**Crystals that contain antimony: calculated formation energy and density of states near the Fermi level**

Here we present formation energy and density of states near the Fermi level for 18 crystals that contain antimony, all calculated with PBEsol in VASP.

```
crystal              formation energy (eV/atom)  DOS within 0.2 eV of the Fermi level (states/eV per atom)
BiSbTe3 (C2/m)                          -0.0120                                                      0.124
InNi2Sb (P2_1)                          -0.0509                                                      0.495
Ga2SbN (P3m1)                           -0.1140                                                      0.389
FeRuSb2O6 (R3)                          -1.1231                                                      0.643
GaInSb2 (C222)                           0.0152                                                      0.383
CoSb2 (Pnnm)                            -0.2223                                                      0.312
Ni3Ag3Sb2 (P4mm)                         0.0180                                                      0.718
MnAuSb (P4/nmm)                          0.1001                                                      0.544
Li2NbSbSe6 (R-3)                        -0.5145                                                      0.522
Al3Sb2As4P (Imm2)                       -0.0073                                                      0.367
Cu4SbAs (P4mm)                           0.0145                                                      0.316
Al4SbP3 (R3m)                           -0.3967                                                      0.049
In3Ag3SnSb (Pmm2)                        0.0674                                                      0.370
Cs4Sb3Br3 (Cm)                          -0.9957                                                      0.556
InAg4Sn2Sb (I4/mmm)                      0.1545                                                      0.460
Co3Au3Sb2 (P4mm)                         0.1485                                                      0.982
CsCdSb (P4/nmm)                         -0.4086                                                      0.103
Al2SbCl (R-3m)                          -0.0928                                                      0.560
```

- Here the density of states near the Fermi level and the formation energy appear largely unrelated.
- Among these crystals, Co3Au3Sb2 has the highest density of states near the Fermi level (0.982 states/eV per atom) and Al4SbP3 the lowest (0.049 states/eV per atom).
- A similar density of states near the Fermi level does not mean a similar formation energy: Cs4Sb3Br3 and Al2SbCl have 0.556 states/eV per atom and 0.560 states/eV per atom, but -0.9957 eV/atom and -0.0928 eV/atom.